Below are gap between filled and empty levels, change in volume per atom and distance to the site's neighbours for 11 palladium-doped crystals, as obtained from calculations with PBEsol in VASP.

| crystal | crystal structure | defect | gap between filled and empty levels (eV) | change in volume (%) | mean distance to neighbours (Å) |
|---|---|---|---|---|---|
| Cs2PtC2 | P-3m1 | Pd-doped, cell of 30 atoms | 1.21 | 0.070 | 1.982 |
| BaNiO3 | P6_3mc | Pd-doped, cell of 30 atoms | 1.05 | 2.263 | 1.996 |
| ZrHfTi2O8 | Imm2 | Pd-doped, cell of 36 atoms | 0.86 | 0.220 | 2.007 |
| ZrTi3O8 | Cmmm | Pd-doped, cell of 24 atoms | 0.68 | 0.331 | 1.996 |
| BaSi2 | Pnma | Pd-doped, cell of 24 atoms | 0.05 | -2.357 | 2.529 |
| InCuO2 | P6_3/mmc | Pd-doped, cell of 32 atoms | 0.02 | 0.355 | 1.986 |
| CdCu2SnTe4 | I-42m | Pd-doped, cell of 32 atoms | 0.00 | 0.417 | 2.607 |
| IrSi | P2_13 | Pd-doped, cell of 32 atoms | 0.00 | 0.204 | 2.735 |
| CrCuS2 | R3m | Pd-doped, cell of 28 atoms | 0.00 | 0.334 | 2.373 |
| Li2ZnCdP2 | R3m | Pd-doped, +2% biaxial strain in the (0001) plane, cell of 24 atoms | 0.00 | -0.503 | 2.483 |
| CuAgHgSnTe4 | I-4 | Pd-doped, cell of 40 atoms | 0.00 | 0.330 | 2.585 |

The 4 crystals that contain copper have a mean gap between filled and empty levels of 0.01 eV. For the others the mean is 0.55 eV. Gap between filled and empty levels and distance to the site's neighbours tend to move in opposite directions here. Crystals with a larger gap between filled and empty levels mostly show a smaller distance to the site's neighbours.

Compared with Pd-doped InCuO2, Pd-doped ZrHfTi2O8 has a larger gap between filled and empty levels (0.86 eV against 0.02 eV) but a larger distance to the site's neighbours (2.007 Å against 1.986 Å), contrary to the tendency. Likewise, Pd-doped BaSi2 has a larger gap between filled and empty levels than Pd-doped CrCuS2 (0.05 eV against 0.00 eV) and yet a distance to the site's neighbours that is larger (2.529 Å against 2.373 Å).